How films that contain silicon differ in electron affinity, ionisation energy and minimum direct gap

For 9 films that contain silicon, the electron affinity, ionisation energy and minimum direct gap shown below come from calculations with PBE, run in CP2K 2026.2. These values rest on structures that had already been relaxed with a different method, r2SCAN.

```
crystal         crystal structure              film  electron affinity (eV)  ionisation energy (eV)  minimum direct gap (eV)
Rb2SiF6(110)                Fm-3m             6.1 Å                     1.4                   8.007                     6.57
NbSi2BiO8(100)              I-4m2            10.2 Å                     4.9                   6.619                     1.74
Al2Si2O7(001)                C2/c            13.2 Å                     1.8                   6.535                     4.70
SiO2(110)                  C222_1            13.2 Å                     4.6                   6.299                     1.70
SiGe(11-20)                 P-6m2   5.9 Å, H-capped                     3.1                   5.125                     2.70
Si5Ge(100)                   Imm2   7.8 Å, H-capped                     3.4                   4.702                     1.34
SiSn(10-10)              wurtzite   7.3 Å, H-capped                     3.6                   4.662                     1.13
Si3Ge(110)                   Cmcm  19.0 Å, H-capped                     3.7                   4.600                     1.01
Si2Ge3Sn(100)               I-4m2   6.1 Å, H-capped                     3.4                   4.505                     1.10
```

Looking at minimum direct gap alone, Rb2SiF6(110) leads with 6.57 eV, and Si3Ge(110) trails with 1.01 eV. Where the minimum direct gap is larger, the ionisation energy is mostly higher too. The tendency has exceptions, among them Al2Si2O7(001) and NbSi2BiO8(100). Although the minimum direct gap of Al2Si2O7(001) is larger, at 4.70 eV against 1.74 eV, its ionisation energy is lower: 6.535 eV against 6.619 eV.